Crystals of two elements: maximum zone-centre phonon frequency without LO shift and density

The table below lists the maximum zone-centre phonon frequency without LO shift and density of 14 crystals of two elements, all calculated with MEAM in LAMMPS.

```
crystal           max. phonon at Γ, no LO shift (cm⁻¹)  density (g/cm³)
Li7Mg (P-6m2)                                   259.75              0.7
SiC (P6_3mc)                                   1205.15              3.2
SiC (R3m)                                      1201.79              3.2
AlN (rock salt)                                 448.28              4.0
ZrCu (CsCl type)                                183.22              7.4
Fe3Ni5 (Pmm2)                                   299.33              8.4
Co3Cu4 (R-3m)                                   230.93              8.8
CoCu3 (C2/c)                                    245.46              8.8
CoNi3 (I4/mmm)                                  317.91              8.9
Ni7Pd (Pmmm)                                    307.35              9.3
Ni6Pt (C2/m)                                    270.05             11.2
Cu5Pt (P2/m)                                    216.05             11.4
Ni5Pt (C2/m)                                    284.31             11.5
AlPt (CsCl type)                                352.68             13.1
```

The highest density belongs to AlPt (13.1 g/cm³), the lowest to Li7Mg (0.7 g/cm³). There is no clear trend linking density to maximum zone-centre phonon frequency without LO shift among these crystals.